# Table of density of states near the Fermi level and maximum atomic spin moment for point defects in crystals that contain iron

This table collects the density of states near the Fermi level and maximum atomic spin moment of 18 point defects in crystals that contain iron. The values come from PBE calculations carried out in GPAW.

| crystal | crystal structure | defect | DOS within 0.4 eV of the Fermi level (states/eV per atom) | max. spin moment of an atom (μB) |
|---|---|---|---|---|
| Fe2Ni | CdI2 type | Zn-doped, cell of 27 atoms | 1.11 | 2.583 |
| AlFe | CsCl type | Al-on-Fe antisite, cell of 32 atoms | 0.99 | 1.300 |
| Fe3Co | P4/mmm | 25% Pd | 0.70 | 2.715 |
| Fe3Re | P6_3/mmc | 25% Ti | 1.21 | 0.614 |
| TiFe6Ge6 | P6/mmm | 5.56% Si | 0.91 | 1.666 |
| Zr2FeCo3 | R-3m | 12.5% Na | 1.12 | 2.091 |
| Mg3FeB8 | Cmmm | Mg vacancy (site 2 of 2), cell of 23 atoms | 0.34 | 1.522 |
| Fe2P | P4/nmm | 12.5% Mn | 0.96 | 2.434 |
| Fe2TeSe | P-6m2 | As-doped, cell of 32 atoms | 1.09 | 2.324 |
| FeCoB | Fmmm | 8.33% C | 0.86 | 1.995 |
| FeCoMo4B4 | P4/m | 12.5% Ga | 0.65 | 1.937 |
| MnAlFe2 | Heusler | Fe-on-Mn antisite, cell of 32 atoms | 0.88 | 2.340 |
| Fe2AsI | – | 25% Te, sheet | 0.59 | 2.671 |
| Mn2FeIr | Heusler | Ir-on-Fe antisite, cell of 32 atoms | 0.91 | 2.721 |
| Fe | bcc | 6.25% Ni | 0.93 | 2.451 |
| Ga2FeSe4 | P-42m | Ga vacancy, cell of 27 atoms | 0.41 | 3.223 |
| NaFeAs | P4/nmm | Hf-doped, cell of 24 atoms | 0.67 | 1.872 |
| FeCo | CsCl type | 25% Ru | 0.73 | 2.851 |

Sorting by density of states near the Fermi level gives no consistent order in maximum atomic spin moment.